Minimum direct gap and volume per atom of crystals of three elements

The table lists the minimum direct gap and volume per atom of 18 crystals of three elements, all calculated with HSEsol in VASP.

```
crystal                   minimum direct gap (eV)  volume per atom (Å³)
Pb2SeS (P-4m2)                                1.3                  36.8
CsNa2Bi (Heusler)                             0.6                  33.3
Sn2PbTe3 (P-3m1)                              0.4                  31.7
CsNa2Sb (Heusler)                             1.4                  31.7
CsNa2As (Heusler)                             1.3                  27.8
CaMg3Se4 (Cm)                                 3.4                  27.8
CsNa2P (Heusler)                              1.7                  26.3
ZnBeTe2 (Pmc2_1)                              2.7                  24.8
Zn3HgSe4 (P-4m2)                              1.5                  23.7
Zn3CdSe4 (P-4m2)                              2.0                  23.6
GaCuSe2 (I-42d)                               1.4                  21.4
GaAuS2 (I-42d)                                1.0                  20.5
LiGaS2 (I-42d)                                4.3                  19.5
GaCuS2 (I-42d)                                2.2                  18.3
TiNiGe (half-Heusler)                         1.9                  14.3
KMgF3 (cubic perovskite)                      9.9                  12.4
YGaO3 (R3c)                                   5.9                  11.0
AlGaO3 (R3c)                                  6.1                   8.9
```

- Pb2SeS has the largest volume per atom in the table, 36.8 Å³, while AlGaO3 has the smallest, 8.9 Å³.
- Crystals with a larger minimum direct gap tend to have a smaller volume per atom, though not in every case.
- The trend fails for CaMg3Se4 and GaAuS2. CaMg3Se4 leads in minimum direct gap, 3.4 eV to 1.0 eV, and yet its volume per atom of 27.8 Å³ is larger than the 20.5 Å³ of GaAuS2.
- Moving down the group, the volume per atom climbs step by step: CsNa2P 26.3 Å³, CsNa2As 27.8 Å³, CsNa2Sb 31.7 Å³, CsNa2Bi 33.3 Å³.